Computed minimum direct gaps across crystals that contain silicon

So far, 14 crystals that contain silicon have been calculated with HSE06 in Quantum ESPRESSO 7.5, and their minimum direct gaps are listed in the table. All structures come from an earlier relaxation with PBEsol. Only the mean atomic mass does not come from the calculations, since it follows directly from the formula.

\begin{tabular}{lrrr}
\hline
crystal & structure & minimum direct gap (eV) & mean atomic mass (u) \\
\hline
CdAu2SiS4 & I-42m & 1.03 & 83 \\
CrSi2 & P6\_222 & 1.46 & 36 \\
ZnAu2SiS4 & I-4 & 1.63 & 77 \\
TiSiO4 & Cmmm & 2.68 & 23 \\
Na2CdSiS4 & I-42m & 3.52 & 39 \\
SiO2 & fluorite & 3.59 & 20 \\
Li2CdSiS4 & I-42m & 3.97 & 35 \\
SiC & wurtzite & 5.10 & 20 \\
Si3N4 & P6\_3/m & 6.04 & 20 \\
SiO2 & I-42d & 7.55 & 20 \\
SiO2 & P6\_222 & 7.57 & 20 \\
Si2CO6 & C2 & 8.34 & 18 \\
SiCO4 & C222\_1 & 8.54 & 17 \\
SiO2 & I4\_1/amd & 8.88 & 20 \\
\hline
\end{tabular}

For minimum direct gap, the range runs from 1.03 eV for CdAu2SiS4 up to 8.88 eV for SiO2 (I4_1/amd). Crystals with a larger minimum direct gap mostly have a lower mean atomic mass, though not in every case. The trend does not hold for SiO2 (I4_1/amd) and Si2CO6. Although SiO2 (I4_1/amd) has the larger minimum direct gap (8.88 eV against 8.34 eV), its mean atomic mass is higher: 20 u against 18 u.